I've put the outward shift of the neighbours and maximum shift of a host atom of 12 tantalum vacancies in crystals that contain silicon into the table below. The figures come from PET-OMAD-S calculations run in UPET.

```
crystal,crystal structure,defect,mean outward shift of neighbours (Å),max. shift of a host atom (Å)
TaSiSnC,Pmm2,"Ta vacancy, cell of 31 atoms",0.15,0.43
HfTaSi2,R-3m,"Ta vacancy, cell of 27 atoms",-0.36,0.37
TiTaSiC3,Imm2,"Ta vacancy, cell of 29 atoms",0.24,0.25
Ta2Si,I4/mcm,"Ta vacancy, cell of 23 atoms",-0.02,0.19
TiTa2WSi4,Pmm2,"Ta vacancy (next to 6 Si, 2 Ta and 4 W), cell of 31 atoms",-0.08,0.18
TiTa2Si4Ge2,C2,"Ta vacancy, cell of 26 atoms",-0.06,0.18
Ta5Si3,I4/mcm,"Ta vacancy (11-fold site), cell of 31 atoms",-0.03,0.18
TaSi2,Fddd,"Ta vacancy, cell of 35 atoms",-0.05,0.17
Ta2W2Si5Ge3,Pm,"Ta vacancy (next to 3 Ge and 7 Si), cell of 23 atoms",-0.05,0.17
Zr2TaCo2Si3,Cmc2_1,"Ta vacancy, cell of 47 atoms",-0.03,0.16
TaWSiC,C2/m,"Ta vacancy (16-fold site), +1.2% biaxial strain in the (001) plane, cell of 23 atoms",0.06,0.15
TaWSi4,C2/m,"Ta vacancy, cell of 35 atoms",-0.04,0.07
```

I can't see any clear relation between maximum shift of a host atom and outward shift of the neighbours in this table. The Ta vacancy in TiTaSiC3 has the largest outward shift of the neighbours in the table, at 0.24 Å, and the Ta vacancy in HfTaSi2 the smallest, at −0.36 Å.